The table lists densities of states near the Fermi level for 21 crystals that contain boron, calculated with PBE in CP2K 2026.2. The geometries were taken from an earlier relaxation with PBEsol. Unlike the other columns, the mean atomic mass comes from the formula and was not calculated.

```json
[
  {"crystal": "Re3B (Cmcm)", "mean atomic mass (u)": 142.36, "DOS within 0.2 eV of the Fermi level (states/eV per atom)": 0.544},
  {"crystal": "CoW2B2 (Immm)", "mean atomic mass (u)": 89.65, "DOS within 0.2 eV of the Fermi level (states/eV per atom)": 0.478},
  {"crystal": "MnW2B2 (P4/mbm)", "mean atomic mass (u)": 88.85, "DOS within 0.2 eV of the Fermi level (states/eV per atom)": 0.404},
  {"crystal": "GaBSb2 (R3m)", "mean atomic mass (u)": 81.01, "DOS within 0.2 eV of the Fermi level (states/eV per atom)": 0.056},
  {"crystal": "LaNiBN (P4/nmm)", "mean atomic mass (u)": 55.60, "DOS within 0.2 eV of the Fermi level (states/eV per atom)": 0.396},
  {"crystal": "AlWB3 (Cm)", "mean atomic mass (u)": 48.65, "DOS within 0.2 eV of the Fermi level (states/eV per atom)": 0.095},
  {"crystal": "TaMo2B6 (P6/mmm)", "mean atomic mass (u)": 48.63, "DOS within 0.2 eV of the Fermi level (states/eV per atom)": 0.478},
  {"crystal": "AlMo2B2 (Cmmm)", "mean atomic mass (u)": 48.10, "DOS within 0.2 eV of the Fermi level (states/eV per atom)": 0.387},
  {"crystal": "TaFe2B4 (Immm)", "mean atomic mass (u)": 47.98, "DOS within 0.2 eV of the Fermi level (states/eV per atom)": 0.507},
  {"crystal": "InAgB2C2 (P-3m1)", "mean atomic mass (u)": 44.72, "DOS within 0.2 eV of the Fermi level (states/eV per atom)": 0.183},
  {"crystal": "Fe3B (Cmcm)", "mean atomic mass (u)": 44.59, "DOS within 0.2 eV of the Fermi level (states/eV per atom)": 0.760},
  {"crystal": "CrMoB2 (I-4m2)", "mean atomic mass (u)": 42.39, "DOS within 0.2 eV of the Fermi level (states/eV per atom)": 0.549},
  {"crystal": "RuB2 (Pmmn)", "mean atomic mass (u)": 40.90, "DOS within 0.2 eV of the Fermi level (states/eV per atom)": 0.214},
  {"crystal": "Fe2B (I4/mcm)", "mean atomic mass (u)": 40.83, "DOS within 0.2 eV of the Fermi level (states/eV per atom)": 0.695},
  {"crystal": "NiB (Pnma)", "mean atomic mass (u)": 34.75, "DOS within 0.2 eV of the Fermi level (states/eV per atom)": 0.398},
  {"crystal": "FeNi3B4 (Cm)", "mean atomic mass (u)": 34.40, "DOS within 0.2 eV of the Fermi level (states/eV per atom)": 0.370},
  {"crystal": "Al2B2SbN3 (P3m1)", "mean atomic mass (u)": 29.92, "DOS within 0.2 eV of the Fermi level (states/eV per atom)": 0.196},
  {"crystal": "Ti2BC (P2_1/m)", "mean atomic mass (u)": 29.64, "DOS within 0.2 eV of the Fermi level (states/eV per atom)": 0.414},
  {"crystal": "Cr3AlB4 (Pmmm)", "mean atomic mass (u)": 28.28, "DOS within 0.2 eV of the Fermi level (states/eV per atom)": 0.466},
  {"crystal": "FeBO3 (R-3c)", "mean atomic mass (u)": 22.93, "DOS within 0.2 eV of the Fermi level (states/eV per atom)": 0.217},
  {"crystal": "CrCoB8 (P2/m)", "mean atomic mass (u)": 19.74, "DOS within 0.2 eV of the Fermi level (states/eV per atom)": 0.350}
]
```

Sorting the crystals by mean atomic mass leaves the densities of states near the Fermi level without a clear trend. A close match in mean atomic mass does not mean a close density of states near the Fermi level: AlWB3 (48.65 u, 0.095 states/eV per atom) and AlMo2B2 (48.10 u, 0.387 states/eV per atom) show this. For the 5 crystals that contain iron, the mean density of states near the Fermi level is 0.510 states/eV per atom. For all other crystals it is 0.351 states/eV per atom. Fe3B tops the table in density of states near the Fermi level with 0.760 states/eV per atom, while GaBSb2 comes last with 0.056 states/eV per atom.